## Maximum zone-centre phonon frequency without LO shift, minimum optical phonon frequency and mean nearest-neighbour distance of crystals that contain lead: calculated values

The table lists the maximum zone-centre phonon frequency without LO shift, minimum optical phonon frequency and mean nearest-neighbour distance of 10 crystals that contain lead, which I calculated with PBEsol in VASP.

| crystal | structure | max. phonon at Γ, no LO shift (cm⁻¹) | min. optical phonon at Γ (cm⁻¹) | mean nearest-neighbour distance (Å) |
|---|---|---|---|---|
| SrZrTiPbO6 | Pmm2 | 786.3 | 27 | 2.06 |
| ScPb2BiO6 | Fm-3m | 753.5 | -184 | 2.23 |
| SrPt2PbO6 | P-6m2 | 619.1 | -68 | 2.16 |
| Mg3PbB | Pm-3m | 534.7 | 92 | 2.51 |
| ZrHfPb2Se6 | Cm | 284.6 | 21 | 2.59 |
| Cs2PbCl6 | Fm-3m | 262.6 | 45 | 2.80 |
| MgPb2TeSe2 | P-3m1 | 211.4 | 52 | 2.96 |
| Pb4TeSe2S | Pmmm | 176.1 | -48 | 3.02 |
| PbSe2 | rutile | 164.1 | -73 | 2.79 |
| Pd2Pb3 | P-3m1 | 120.6 | 55 | 2.89 |

The mean nearest-neighbour distance ranges from 2.06 Å for SrZrTiPbO6 to 3.02 Å for Pb4TeSe2S. Broadly, the maximum zone-centre phonon frequency without LO shift falls as the mean nearest-neighbour distance rises across the table, though not in every case. This does not hold for MgPb2TeSe2 and PbSe2. With 2.96 Å against 2.79 Å, MgPb2TeSe2 has the larger mean nearest-neighbour distance, yet its maximum zone-centre phonon frequency without LO shift is higher: 211.4 cm⁻¹ against 164.1 cm⁻¹. I also see the tendency broken for Pb4TeSe2S against Pd2Pb3. With 3.02 Å, Pb4TeSe2S has a larger mean nearest-neighbour distance than Pd2Pb3 (2.89 Å), while its maximum zone-centre phonon frequency without LO shift (176.1 cm⁻¹) is higher than that of Pd2Pb3 (120.6 cm⁻¹).

In the table, a negative phonon frequency stands for an imaginary one. Where one appears, the structure is not stable in this form.